The table lists the band gap and volume per atom of 7 crystals that contain magnesium, calculated with LDA in GPAW 26.7.0. The column for mean atomic mass follows from the formula of each crystal and does not depend on the calculations.

| crystal | structure | mean atomic mass (u) | band gap (eV) | volume per atom (Å³) |
|---|---|---|---|---|
| LuMg | CsCl type | 99.64 | 0.000 | 23.6 |
| MgI2 | P6_3mc | 92.70 | 3.168 | 32.1 |
| MgZnCd2Se4 | P3m1 | 78.80 | 0.919 | 25.1 |
| MgCdSeS | R3m | 61.94 | 1.558 | 24.4 |
| MgZnO2 | Pmn2_1 | 30.42 | 1.917 | 11.3 |
| MgScB4 | Immm | 18.75 | 0.000 | 9.4 |
| MgC2 | I4/mmm | 16.11 | 1.151 | 11.5 |

The volume per atom of MgI2, 32.1 Å³, is the largest value in the table, and that of MgScB4, 9.4 Å³, is the smallest. As a tendency, the mean atomic mass increases with the volume per atom, so crystals with a larger volume per atom mostly show a higher mean atomic mass. MgZnCd2Se4 and LuMg break the pattern. The volume per atom is 25.1 Å³ for MgZnCd2Se4 and 23.6 Å³ for LuMg, yet the mean atomic mass of MgZnCd2Se4, 78.80 u, is lower than the 99.64 u of LuMg.